For 13 films that contain sodium, the ionisation energy, minimum direct gap and electron affinity were calculated with HSEsol in VASP and are given in the table. The crystal structures were relaxed with PBEsol before these calculations.

```
crystal,crystal structure,film,ionisation energy (eV),minimum direct gap (eV),electron affinity (eV)
NaZnP(100),P4/nmm,10.0 Å,4.24,1.288,2.954
NaBeAs(11-20),P6_3/mmc,3.8 Å,4.71,2.432,2.422
NaLi9O5(311),–,"14 Å, Na at the surface",3.50,2.590,1.032
Na2Ag5Br7(110),–,"14 Å, Na at the surface",5.45,2.688,2.947
NaLiH4N2(010),Fdd2,6.3 Å,4.84,3.466,1.378
Na4H2ClF(11-20),–,"7 Å, F at the surface",4.68,3.683,1.001
KNaI2(11-20),R-3m,7.1 Å,6.01,4.175,1.831
NaI(110),rock salt,9.0 Å,6.44,4.252,2.192
Na2HCl(11-20),–,"7 Å, Cl at the surface",5.54,4.273,1.299
Na4H2BrCl(11-20),–,"7 Å, Br at the surface",5.78,4.333,1.508
Na4H2ICl(11-20),–,"7 Å, I at the surface",6.04,4.397,1.772
NaAgH2F4(010),C2/m,8.8 Å,7.22,4.678,2.549
NaCl(110),rock salt,15.8 Å,7.27,5.664,1.609
```

- Among the crystals listed, the minimum direct gap is largest for NaCl(110) at 5.664 eV and smallest for NaZnP(100) at 1.288 eV.
- The minimum direct gap mostly increases along with the ionisation energy.
- An exception is Na2Ag5Br7(110): its ionisation energy is higher than that of Na4H2ClF(11-20) (5.45 eV against 4.68 eV), yet its minimum direct gap is smaller (2.688 eV against 3.683 eV).
- The mean minimum direct gap is 4.470 eV for the 5 crystals that contain chlorine and 3.196 eV for all others in the table.